### Computed density, Poisson's ratio and longitudinal speed of sound of crystals of space group F-43m

The data set covers 11 crystals of space group F-43m. For each crystal it gives density, Poisson's ratio and longitudinal speed of sound, calculated with PBEsol using Quantum ESPRESSO.

| crystal | density (g/cm³) | Poisson's ratio | longitudinal speed of sound (km/s) |
|---|---|---|---|
| BaTaSbO6 | 7.08 | 0.245 | 7.01 |
| ReTeS | 9.08 | 0.263 | 3.95 |
| Mg4SiSnO8 | 4.24 | 0.283 | 7.92 |
| Hf5GeN8 | 10.13 | 0.293 | 6.01 |
| Li2AlPd | 4.45 | 0.304 | 5.18 |
| ZnCoRuGe | 10.07 | 0.326 | 5.71 |
| Ni4SiGeO8 | 5.76 | 0.334 | 7.45 |
| BeWO4 | 3.55 | 0.355 | 5.94 |
| SnSiO4 | 2.60 | 0.407 | 7.38 |
| HfSiO4 | 3.24 | 0.408 | 6.59 |
| ZrSiO4 | 2.17 | 0.412 | 7.86 |

The Poisson's ratio ranges from 0.245 for BaTaSbO6 to 0.412 for ZrSiO4. Crystals with a higher Poisson's ratio mostly have a lower density. Hf5GeN8 and BaTaSbO6 run against this tendency. The Poisson's ratio of Hf5GeN8 is higher, at 0.293 against 0.245. Yet its density is higher, at 10.13 g/cm³ against 7.08 g/cm³. The tendency also fails for ZnCoRuGe and Mg4SiSnO8. ZnCoRuGe has the higher Poisson's ratio of the two, with 0.326 compared to 0.283. Its density of 10.07 g/cm³ is nevertheless higher than the 4.24 g/cm³ of Mg4SiSnO8.